None of the numbers in this table were measured. They are the band gap, formation energy and volume per atom of 16 crystals of space group Pmm2 that contain oxygen, computed with PBE in the unnamed plane-wave code. The mean atomic mass in the table is not a result of the calculations. It follows directly from the chemical formula.

| crystal | band gap (eV) | mean atomic mass (u) | formation energy (eV/atom) | volume per atom (Å³) |
|---|---|---|---|---|
| Ba2NbGaO6 | 1.1 | 53.3 | -2.62 | 13.65 |
| WMoO6 | 0.2 | 47.0 | -2.04 | 14.49 |
| TiSi3O8 | 1.7 | 21.7 | -2.62 | 8.71 |
| VSn11O24 | 0.0 | 48.4 | -1.53 | 12.21 |
| Ti11VO24 | 0.2 | 26.7 | -2.93 | 12.94 |
| BaSrSnPbO6 | 0.0 | 64.7 | -1.87 | 15.19 |
| Zr11VO24 | 0.3 | 40.0 | -3.28 | 11.45 |
| Zr3TiO8 | 2.6 | 37.5 | -3.24 | 11.30 |
| Ba2VGaO6 | 1.0 | 49.1 | -2.46 | 13.13 |
| Zr3SiO8 | 2.8 | 35.8 | -3.00 | 11.28 |
| HfSi3O8 | 3.4 | 32.6 | -2.62 | 9.29 |
| Ba2ZrTiO6 | 2.4 | 51.0 | -3.19 | 14.26 |
| NbSnPb2O6 | 0.0 | 72.2 | -1.68 | 16.46 |
| SrCaNb2O6 | 0.0 | 41.0 | -2.78 | 13.32 |
| Ba5SrGaBiO2 | 0.0 | 108.5 | -1.35 | 31.97 |
| WSi3O8 | 0.0 | 33.0 | -2.22 | 8.92 |

Of the crystals in the table, 4 contain zirconium. Their mean band gap is 2.0 eV, against 0.6 eV for the others. On the whole, the band gap and the formation energy move in opposite directions: where the band gap is larger, the formation energy is usually lower. The tendency does not hold everywhere. Compared with Zr11VO24, HfSi3O8 has a larger band gap (3.4 eV against 0.3 eV) but a higher formation energy (-2.62 eV/atom against -3.28 eV/atom). WMoO6 and SrCaNb2O6 also go against the trend. Although WMoO6 has the larger band gap of the two (0.2 eV versus 0.0 eV), the formation energy of WMoO6 is higher: -2.04 eV/atom, compared with -2.78 eV/atom for SrCaNb2O6.